Calculations were carried out with VASP at the PBEsol level for 11 crystals of three elements. The mean nearest-neighbour distance, minimum direct gap and effective electron mass obtained are listed below.

| crystal | mean nearest-neighbour distance (Å) | minimum direct gap (eV) | electron mass (mₑ) |
|---|---|---|---|
| Cs3I2Br (I4/mmm) | 3.6936 | 3.9 | 0.35 |
| LaYTe3 (P3m1) | 3.1166 | 1.0 | 0.37 |
| Cd5Te4Se (I-4m2) | 2.7647 | 0.5 | 0.05 |
| ZrPCl (P-4m2) | 2.6098 | 0.7 | 0.21 |
| Zr3HfS8 (Pm) | 2.5481 | 1.0 | 0.31 |
| Al2BiSe4 (P4/nnc) | 2.4876 | 2.4 | 0.40 |
| CaZrO3 (cubic perovskite) | 2.2202 | 3.6 | 0.50 |
| HfSnN2 (Ima2) | 2.0781 | 1.6 | 0.42 |
| YGaO3 (R32) | 2.0637 | 3.3 | 0.36 |
| HfSnO4 (I4_1/a) | 2.0114 | 3.1 | 0.38 |
| WTeO6 (P2_1) | 1.8729 | 1.6 | 0.56 |

Among the crystals listed, the mean nearest-neighbour distance is largest for Cs3I2Br, at 3.6936 Å, and smallest for WTeO6, at 1.8729 Å. Where the effective electron mass is larger, the mean nearest-neighbour distance is mostly smaller.

LaYTe3 goes against this: its effective electron mass is larger than that of Zr3HfS8 (0.37 mₑ against 0.31 mₑ), yet its mean nearest-neighbour distance is larger (3.1166 Å against 2.5481 Å). An exception is likewise recorded for Al2BiSe4 relative to YGaO3. The larger effective electron mass belongs to Al2BiSe4, at 0.40 mₑ against 0.36 mₑ, yet a mean nearest-neighbour distance of 2.4876 Å is obtained for Al2BiSe4, which is larger than the 2.0637 Å of YGaO3.